Computed densities for crystals that contain gallium

The table below collects the densities for 6 crystals that contain gallium, computed with optPBE-vdW in VASP. Keep in mind that the mean atomic mass is not an output of the calculations, because the formula fixes it.

| crystal | density (g/cm³) | mean atomic mass (u) |
|---|---|---|
| GaP (wurtzite) | 4.0 | 50 |
| GaP (zinc blende) | 4.0 | 50 |
| GaF (zinc blende) | 3.2 | 44 |
| GaAs (wurtzite) | 5.0 | 72 |
| GaAs (zinc blende) | 5.0 | 72 |
| GaSb (zinc blende) | 5.2 | 96 |

Nothing in the table has a density above that of GaSb, 5.2 g/cm³, or below that of GaF, 3.2 g/cm³. Here is a group trend. Moving one element down its column of the periodic table, the density grows each time: GaP (zinc blende) 4.0 g/cm³, GaAs (zinc blende) 5.0 g/cm³, GaSb 5.2 g/cm³.